Table of net spin moments per atom for crystals that contain nickel

Calculations with MS2 in VASP give the net spin moments per atom of the 9 crystals that contain nickel listed below. The crystal structures had been relaxed with PBEsol before these calculations. No calculation enters the mean atomic mass, which is fixed by the formula of each crystal.

```
crystal              net moment per atom (μB)  mean atomic mass (u)
MnNiAs (Pmm2)                             0.8                    63
FeNiB2 (P2/c)                             0.1                    34
Fe2Co2Ni7Cu (P-4m2)                       1.2                    59
MnFeNiPd (Pmmm)                           0.0                    69
FeNiPdPt (Pmmm)                           1.2                   104
Fe9NiPdPt (Pm)                            2.2                    72
LaNi5 (P6/mmm)                            0.3                    72
NiAsO3 (R3c)                              0.4                    36
FeNi (R-3m)                               1.7                    57
```

The net spin moment per atom ranges from 0.0 μB for MnFeNiPd to 2.2 μB for Fe9NiPdPt. No clear connection between the net spin moment per atom and the mean atomic mass appears among these crystals.